## Data on films with (010) faces: mean nearest-neighbour distance, work function, surface energy and density of states near the Fermi level

The table lists the mean nearest-neighbour distance, work function, surface energy and density of states near the Fermi level of 7 films with (010) faces, calculated with PBEsol in VASP 6.6.1.

| crystal | crystal structure | film | mean nearest-neighbour distance (Å) | work function (eV) | surface energy (J/m²) | DOS within 0.2 eV of the Fermi level (states/eV per atom) |
|---|---|---|---|---|---|---|
| CoB4(010) | Pnnm | 8.0 Å | 1.75 | 5.523 | 3.5 | 0.33 |
| IrTe2(010) | C2/m | 8.0 Å | 2.54 | 4.847 | 1.1 | 0.47 |
| Pd7Se2(010) | P2_1/c | 5.3 Å | 2.42 | 4.755 | 1.2 | 0.90 |
| Ta2SeC(010) | Imm2 | 4.8 Å | 2.26 | 4.570 | 2.3 | 0.74 |
| TiNi(010) | P2_1/m | 9.9 Å | 2.44 | 4.352 | 2.4 | 1.00 |
| ZrWSi2(010) | Pmc2_1 | 14.9 Å | 2.51 | 3.520 | 2.2 | 0.68 |
| Ti2SiGe(010) | P-6m2 | 7.0 Å | 2.44 | 3.465 | 1.7 | 1.08 |

A larger work function is, as a rule, accompanied by a lower density of states near the Fermi level. Compare Pd7Se2(010) and ZrWSi2(010): the work function is 4.755 eV for Pd7Se2(010) and 3.520 eV for ZrWSi2(010), while the density of states near the Fermi level is 0.90 states/eV per atom and 0.68 states/eV per atom. So the crystal with the larger work function here has the higher density of states near the Fermi level.

ZrWSi2(010) and Ti2SiGe(010) show that a similar work function need not mean a similar density of states near the Fermi level. The work functions are 3.520 eV and 3.465 eV, the densities of states near the Fermi level 0.68 states/eV per atom and 1.08 states/eV per atom. Of all entries, Ti2SiGe(010) has the highest density of states near the Fermi level (1.08 states/eV per atom) and CoB4(010) the lowest (0.33 states/eV per atom).